**Band gaps across a set of crystals that contain phosphorus**

For 13 crystals that contain phosphorus, we calculated the band gaps with PBE+D2 in Quantum ESPRESSO, and the results are listed in the table. Before these calculations, the structures had been relaxed with PBEsol, which is not the method used for the values here. Unlike the other columns, the mean atomic mass needs no calculation, since the formula alone fixes it.

\begin{tabular}{lrrr}
\hline
crystal & structure & band gap (eV) & mean atomic mass (u) \\
\hline
In8As7P & I-42m & 0.000 & 92.1 \\
In3AsP2 & Imm2 & 0.290 & 80.2 \\
AlGa2Sb2P & I-4m2 & 0.498 & 73.5 \\
Ga4SbP3 & P-43m & 0.430 & 61.7 \\
RuP2 & Pnnm & 0.480 & 54.3 \\
Ni3P & Cu3Au type & 0.000 & 51.8 \\
Al2SbP & R3m & 0.463 & 51.7 \\
CaCo2P2 & I4/mmm & 0.000 & 44.0 \\
FeP & Pnma & 0.000 & 43.4 \\
CaFe2P2 & I4/mmm & 0.000 & 42.7 \\
Al3AsP2 & Imm2 & 1.466 & 36.3 \\
Al4GaP5 & Imm2 & 1.590 & 33.3 \\
LiFePO4 & Fdd2 & 0.159 & 22.5 \\
\hline
\end{tabular}

The mean atomic mass and the band gap of these crystals do not follow each other in any clear way. If we split the table, the 4 crystals that contain aluminium average 1.004 eV in band gap, and the rest average 0.151 eV. Keep in mind that PBE+D2 tends to give band gaps below the measured values.